**Calculated band gap and density of crystals of space group I4/mmm that contain fluorine**

Using PBEsol in SIESTA, we calculated the band gap and density of 15 crystals of space group I4/mmm that contain fluorine, and the results are collected in the table below. The mean atomic mass is given by the formula of each crystal, not by the calculations.

| crystal | band gap (eV) | mean atomic mass (u) | density (g/cm³) |
|---|---|---|---|
| CuF | 0.000 | 41.3 | 5.9 |
| Sr2Ti2Sb2OF2 | 0.000 | 63.2 | 5.4 |
| K2PtF4 | 0.000 | 49.9 | 4.7 |
| Cd3Br4F2 | 1.811 | 77.2 | 4.3 |
| Li2AgF3 | 0.899 | 29.8 | 4.2 |
| K2PbF4 | 3.483 | 51.6 | 3.9 |
| K2PdF4 | 0.000 | 37.2 | 3.7 |
| K2NiF4 | 0.467 | 30.4 | 3.4 |
| Mg3Br4F2 | 3.316 | 47.8 | 3.1 |
| K2SnF4 | 2.288 | 39.0 | 3.1 |
| K2MgF4 | 6.603 | 25.5 | 2.9 |
| Na4LiF5 | 6.183 | 19.4 | 2.7 |
| Na2MgF4 | 5.775 | 20.9 | 2.7 |
| NaLi2F3 | 7.347 | 15.6 | 2.6 |
| K2Na3F5 | 5.771 | 24.2 | 2.6 |

Those 4 crystals that contain sodium come out at 6.269 eV for the mean band gap, and the remaining crystals at 1.715 eV. On the whole, crystals with a larger band gap have a lower density, though the rule is not strict. One pair that breaks the pattern is Cd3Br4F2 and K2PdF4. Although Cd3Br4F2 has a larger band gap (1.811 eV, compared with 0.000 eV for K2PdF4), its density is higher (4.3 g/cm³, compared with 3.7 g/cm³).